**Results for crystals of space group Pmm2 that contain oxygen: formation energy and band gap**

The table lists the formation energy and band gap of 8 crystals of space group Pmm2 that contain oxygen, which I calculated with r2SCAN+D3(BJ) in VASP.

```
crystal    formation energy (eV/atom)  band gap (eV)
ZnCdSn2O4                      -1.197          0.000
Cu2GeSnO6                      -1.221          0.000
CdSn3O4                        -1.307          0.000
CdSn5O6                        -1.348          0.000
ZnSn3O4                        -1.358          0.579
MgSn5O6                        -1.604          0.227
MgSn3O4                        -1.694          0.572
MgSnO2                         -1.962          1.575
```

Most crystals with a larger band gap have a lower formation energy. Compared with MgSn5O6, ZnSn3O4 has a larger band gap (0.579 eV against 0.227 eV) and still a formation energy that is higher (-1.358 eV/atom against -1.604 eV/atom). The mean formation energy is -1.753 eV/atom for the 3 crystals that contain magnesium and -1.286 eV/atom for the remaining ones. Of all entries, ZnCdSn2O4 shows the highest formation energy, at -1.197 eV/atom, while the lowest formation energy belongs to MgSnO2, at -1.962 eV/atom.